Using vdW-DF in SIESTA 5.4.2, I worked out the densities of states near the Fermi level for 11 crystals that contain platinum, and these calculated values make up the table below. All structures had first been relaxed with PBE, and these relaxed structures were then used for the calculations. The mean atomic mass is fixed by the formula, so it is not one of the calculated results.

| crystal | mean atomic mass (u) | DOS within 0.2 eV of the Fermi level (states/eV per atom) |
|---|---|---|
| Ni2PdPt (P4mm) | 104.72 | 1.41 |
| CoNi2Pt (P4mm) | 92.85 | 1.32 |
| FeNi2Pt (P4mm) | 92.08 | 1.17 |
| FePtSb (P-62m) | 124.23 | 1.10 |
| FeCoPt (I4mm) | 103.29 | 0.87 |
| PtMoSe4 (Cmmm) | 101.15 | 0.77 |
| LaPt2 (cubic Laves) | 176.36 | 0.41 |
| Pd2Pt2Si3Ge (Pm) | 94.99 | 0.28 |
| PdPtSi2 (Pmc2_1) | 89.42 | 0.25 |
| Al2PtIr (P4/mmm) | 110.32 | 0.24 |
| GaPt (P2_13) | 132.40 | 0.23 |

In this table there is no clear relationship between the mean atomic mass and the density of states near the Fermi level. The density of states near the Fermi level ranges from 0.23 states/eV per atom for GaPt up to 1.41 states/eV per atom for Ni2PdPt.

Ni2PdPt and FeCoPt have almost the same mean atomic mass (104.72 u and 103.29 u), but their density of states near the Fermi level differs clearly, at 1.41 states/eV per atom and 0.87 states/eV per atom. The mean density of states near the Fermi level is 1.30 states/eV per atom for the 3 crystals that contain nickel and 0.52 states/eV per atom for all the others.